### Crystals that contain cobalt: magnetocrystalline anisotropy per volume, net spin moment per atom and orbital moment of the most magnetic element

All of the numbers in the following table come from calculations with PBEsol, run in GPAW 26.7.0. They give the magnetocrystalline anisotropy per volume, net spin moment per atom and orbital moment of the most magnetic element of 12 crystals that contain cobalt.

```
crystal             magnetic anisotropy per volume, positive for an easy axis (MJ/m³)  net moment per atom (μB)  orbital moment of the most magnetic element (μB)
Sc2AlCo (P4/mmm)                                                                0.030                      0.14                                             0.041
Sc2GaCo (P4/mmm)                                                                0.015                      0.14                                             0.041
Al3Co4Ge (Pmmm)                                                                −0.011                      0.17                                             0.015
CoPt3 (Cu3Au type)                                                              0.000                      0.72                                             0.059
CoNi2 (CdI2 type)                                                               1.541                      0.99                                             0.083
Al2Fe4Co (R-3m)                                                                 1.289                      1.07                                             0.053
CoPd (Pmma)                                                                     0.059                      1.13                                             0.105
Co2NiRh (Pmm2)                                                                 −0.176                      1.20                                             0.084
FeCoNiPt (Pmmm)                                                                 7.457                      1.39                                             0.077
Mn2Fe3Co (P-3m1)                                                                0.330                      1.73                                             0.053
Fe2CoNi (I4/mmm)                                                                0.886                      1.77                                             0.065
FeCo (CsCl type)                                                                0.000                      2.25                                             0.071
```

If we compare the magnetocrystalline anisotropy per volume with the net spin moment per atom, no clear pattern appears in these data.